Here are 7 gallium-doped crystals with their change in volume per atom and distance to the site's neighbours. The values come from r2SCAN+D3(BJ) calculations run in the unnamed plane-wave code.

```
crystal     crystal structure                      defect  change in volume (%)  mean distance to neighbours (Å)
BaSi2                  P4_332  Ga-doped, cell of 24 atoms                   0.6                             2.50
In3Te4                   R-3m  Ga-doped, cell of 28 atoms                  −1.1                             2.96
HfS2                CdI2 type  Ga-doped, cell of 27 atoms                  −2.4                             2.49
Cu2ZnSnSe4                I-4  Ga-doped, cell of 32 atoms                   2.3                             2.45
Zn2In2S5                  R3m  Ga-doped, cell of 36 atoms                   1.3                             2.38
C                    P6_3/mmc  Ga-doped, cell of 72 atoms                   2.6                             1.79
KHgAs                P6_3/mmc  Ga-doped, cell of 24 atoms                  −0.4                             2.48
```

As a rule, though with exceptions, the change in volume per atom is smaller where the distance to the site's neighbours is larger. Compare Ga-doped BaSi2 and Ga-doped HfS2: Ga-doped BaSi2 has a distance to the site's neighbours of 2.50 Å and Ga-doped HfS2 one of 2.49 Å, so Ga-doped BaSi2 has the larger distance to the site's neighbours. Its change in volume per atom is larger, though: 0.6 % for Ga-doped BaSi2, −2.4 % for Ga-doped HfS2. The largest distance to the site's neighbours belongs to Ga-doped In3Te4 (2.96 Å), the smallest to Ga-doped C (1.79 Å).